### Calculated elastic constant C13 and minimum optical phonon frequency for crystals that contain germanium

The table below lists the elastic constant C13 and minimum optical phonon frequency of 14 crystals that contain germanium. All values were calculated with PET-MAD-S 1.6 in UPET 0.3.1.

\begin{tabular}{lrrr}
\hline
crystal & structure & C13 (GPa) & min. optical phonon at Γ (cm⁻¹) \\
\hline
Ge2BiSb3Te8 & R3m & 37.7 & 14 \\
TaSi2Ge2C & P3m1 & 84.8 & 66 \\
GePb3C4 & R3m & 12.3 & 26 \\
Cs2GeSnI6 & P4/mmm & 6.2 & -99 \\
Si14GeSn & P-42m & 57.1 & 90 \\
Ge5SnN8 & I-4 & 151.5 & 117 \\
Ge5Pb4C & R3m & 32.5 & 17 \\
SiGe9 & R3m & 33.4 & 44 \\
TaRuGe & P-6m2 & 75.5 & 37 \\
PdMoGe & P4/nmm & 101.0 & 79 \\
MgGeSeS & R3m & 35.6 & 57 \\
Al2Ga5Ge & P3m1 & 42.3 & 29 \\
Ta3V3GaGe & R3 & 120.0 & 100 \\
GePb6C5 & R3 & 32.2 & 50 \\
\hline
\end{tabular}

When the crystals were compared, those with a higher elastic constant C13 mostly also had a higher minimum optical phonon frequency. Ge2BiSb3Te8 and GePb6C5 went against this. With 37.7 GPa, Ge2BiSb3Te8 had a higher elastic constant C13 than GePb6C5, which had 32.2 GPa. Even so, the minimum optical phonon frequency of Ge2BiSb3Te8, 14 cm⁻¹, was lower than that of GePb6C5, 50 cm⁻¹. Ge5SnN8 came out with the highest elastic constant C13, 151.5 GPa, and Cs2GeSnI6 with the lowest elastic constant C13, 6.2 GPa. In the table of phonon frequencies, a negative value stood for an imaginary frequency, which meant that the structure was not stable in this form.